### Bulk modulus, mean nearest-neighbour distance and density of crystals of space group Cm, calculated values

The following table reports calculated bulk modulus, mean nearest-neighbour distance and density for 14 crystals of space group Cm. The calculations were made with MACE-MPA-0+D3(BJ), and MACE was used throughout. It should be understood that the mean atomic mass follows from the formula and is not a calculated result.

```
crystal,mean atomic mass (u),bulk modulus (GPa),mean nearest-neighbour distance (Å),density (g/cm³)
ZrHfN2O,62.7,204,2.12,8.704
WSeS,98.3,60,2.46,8.583
Ta3NbN4O4,63.0,200,1.96,7.617
Bi3Sb3Te6SeS2,126.7,34,2.98,6.928
Zn2AlGa2InO8,38.6,172,1.95,5.756
Mo3Se2S4,63.8,81,2.43,5.711
Sn4Se5S3,80.5,31,2.64,5.498
Zn2Al2GaInO8,35.5,179,1.93,5.420
Ga2In2Te2SeS,91.9,27,2.55,5.264
Ga4Te3S,86.7,31,2.50,5.260
Mg2Cd4Te5Se,101.3,39,2.74,5.038
Al3InO6,29.2,148,1.86,4.458
Ga5AsP4,54.7,84,2.37,4.386
GaIn3S4,67.8,33,2.47,4.345
```

- Of the crystals in the table, ZrHfN2O has the highest bulk modulus, at 204 GPa, and Ga2In2Te2SeS the lowest, at 27 GPa.
- Taken as a whole, the table shows a lower bulk modulus for crystals whose mean nearest-neighbour distance is larger.
- An exception is found in ZrHfN2O and Al3InO6. The mean nearest-neighbour distance of ZrHfN2O is larger (2.12 Å against 1.86 Å), but its bulk modulus, at 204 GPa, is higher than that of Al3InO6, at 148 GPa.
- Taking separately the 5 crystals that contain oxygen, one obtains a mean bulk modulus of 181 GPa. The remaining crystals give 47 GPa.